Computed minimum optical phonon frequency, maximum zone-centre phonon frequency without LO shift and density for a set of crystals that contain gallium

Listed below are 9 crystals that contain gallium with their minimum optical phonon frequency, maximum zone-centre phonon frequency without LO shift and density, calculated in MACE 0.3.16 at the MACE-MPA-0 level.

| crystal | structure | min. optical phonon at Γ (cm⁻¹) | max. phonon at Γ, no LO shift (cm⁻¹) | density (g/cm³) |
|---|---|---|---|---|
| YAl2Ga5O12 | R3 | 115.9 | 687.52 | 5.6 |
| GaAgTeSe | P4mm | -54.7 | 111.75 | 7.0 |
| CaGa5 | F-43m | 57.5 | 208.26 | 5.3 |
| GaInAs2 | R3m | 48.7 | 238.14 | 5.2 |
| La2AlGaS6 | C2/m | -34.7 | 334.23 | 4.4 |
| Li3GaMo2As2O14 | P-1 | 69.3 | 899.25 | 4.1 |
| Sc2AlGaCd2O8 | Pm | 65.5 | 639.32 | 5.1 |
| YAl2GaN4 | Cm | 103.8 | 690.10 | 4.4 |
| SrGa4 | I4/mmm | 32.5 | 207.56 | 5.6 |

Crystals with a higher maximum zone-centre phonon frequency without LO shift tend to have a lower density. Compared with GaInAs2, YAl2Ga5O12 has a higher maximum zone-centre phonon frequency without LO shift (687.52 cm⁻¹ against 238.14 cm⁻¹) but a density that is higher (5.6 g/cm³ against 5.2 g/cm³). This pair runs against the tendency. For YAl2Ga5O12 and YAl2GaN4, the maximum zone-centre phonon frequency without LO shift nearly coincides (687.52 cm⁻¹, 690.10 cm⁻¹), while the density separates them (5.6 g/cm³, 4.4 g/cm³). Phonon frequencies below zero in this table are imaginary frequencies written with a negative sign. They indicate that this form of the structure is not stable.